Here are 8 crystals of space group Pmm2 that contain nitrogen. We calculated their maximum zone-centre phonon frequency without LO shift, minimum optical phonon frequency and density with PBEsol, using VASP.

```
crystal   max. phonon at Γ, no LO shift (cm⁻¹)  min. optical phonon at Γ (cm⁻¹)  density (g/cm³)
Al2GaBN4                                963.90                            171.3            4.196
AlBAsN                                  871.60                            186.1            4.339
YScAl2N4                                695.92                           −169.8            4.747
VMoN2                                   643.30                            236.4            7.929
NbVN2                                   631.44                            263.8            7.472
Ta2WMoN4                                604.43                             75.5           14.021
NbMoN2                                  604.28                            202.7            8.774
TiNbN2                                  581.15                            222.6            6.942
```

For the density, the two ends are Ta2WMoN4 at 14.021 g/cm³ and Al2GaBN4 at 4.196 g/cm³. Put the maximum zone-centre phonon frequency without LO shift next to the density. Mostly, when one goes up, the other goes down. But look at VMoN2 and TiNbN2. VMoN2 has the higher maximum zone-centre phonon frequency without LO shift, 643.30 cm⁻¹ against 581.15 cm⁻¹. Yet its density is higher: 7.929 g/cm³ against 6.942 g/cm³. The maximum zone-centre phonon frequency without LO shift of Ta2WMoN4 is 604.43 cm⁻¹. For NbMoN2 it's 604.28 cm⁻¹. Almost the same. But the density is 14.021 g/cm³ for one and 8.774 g/cm³ for the other. Average the density over the 3 crystals that contain molybdenum. You get 10.241 g/cm³. Over the rest, 5.539 g/cm³.

The table lists phonon frequencies. A negative number in it is really an imaginary frequency. And an imaginary frequency means the structure isn't stable in this form.